Scope: 7 crystals that contain scandium. Quantities: minimum direct gaps. Method: rev-vdW-DF2, run in VASP. Structural relaxation was done separately, with r2SCAN, prior to these calculations. The mean atomic mass is not a calculated result. It follows from the chemical formula.

```
crystal	minimum direct gap (eV)	mean atomic mass (u)
YScInN3 (I4mm)	0.7	48.45
ScInN2 (P4/mmm)	0.8	46.95
ScGa3C3 (P6_3/mmc)	1.5	41.45
ScAlSb2O6 (R3m)	3.3	41.15
Sc2TaNbO8 (I-4)	3.7	40.98
Sc2O3 (C2/m)	3.9	27.58
Sc3GaO6 (R3)	4.4	30.06
```

The minimum direct gap is largest for Sc3GaO6, at 4.4 eV, and smallest for YScInN3, at 0.7 eV. Sorting by minimum direct gap shows a tendency: a larger minimum direct gap is usually paired with a lower mean atomic mass. Sc3GaO6 departs from the tendency relative to Sc2O3: a larger minimum direct gap (4.4 eV against 3.9 eV) with a higher mean atomic mass (30.06 u against 27.58 u). For the 4 crystals that contain oxygen, the mean minimum direct gap is 3.8 eV, compared with 1.0 eV for the others.